# Crystals that contain bismuth: Young's modulus, longitudinal speed of sound and mean nearest-neighbour distance

Each row of the table is one of 9 crystals that contain bismuth. The columns give the Young's modulus, longitudinal speed of sound and mean nearest-neighbour distance from LDA calculations. SIESTA was used for all of them.

| crystal | structure | Young's modulus (GPa) | longitudinal speed of sound (km/s) | mean nearest-neighbour distance (Å) |
|---|---|---|---|---|
| YPdBi | half-Heusler | 114.31 | 4.020 | 2.85 |
| SrMg2Bi2 | P-3m1 | 64.26 | 3.528 | 3.00 |
| LiBiO3 | R3c | 157.78 | 4.870 | 2.01 |
| InCdBiTe | R3m | 42.98 | 3.144 | 2.82 |
| BiSbSe3 | C2/m | 52.07 | 3.178 | 2.74 |
| CaMg2Bi2 | P-3m1 | 65.54 | 3.634 | 2.96 |
| Mg2CdBi2 | P-3m1 | 20.70 | 2.812 | 2.96 |
| YPtBi | half-Heusler | 125.19 | 3.883 | 2.86 |
| YNiBi | half-Heusler | 151.51 | 4.419 | 2.74 |

The highest Young's modulus in the table is that of LiBiO3. The lowest is that of Mg2CdBi2. Crystals with a higher Young's modulus mostly have a higher longitudinal speed of sound as well. This is a tendency, not a strict rule.

An exception appears with YPtBi and YPdBi. Of the two, YPtBi has the higher Young's modulus: 125.19 GPa versus 114.31 GPa. Its longitudinal speed of sound, however, is lower: 3.883 km/s versus 4.020 km/s. The mean Young's modulus is 130.34 GPa for the 3 crystals that contain yttrium. It is 67.22 GPa for the others. The series YNiBi 151.51 GPa, YPdBi 114.31 GPa, YPtBi 125.19 GPa replaces one element by the next one down its group. The Young's modulus shows no steady trend along it.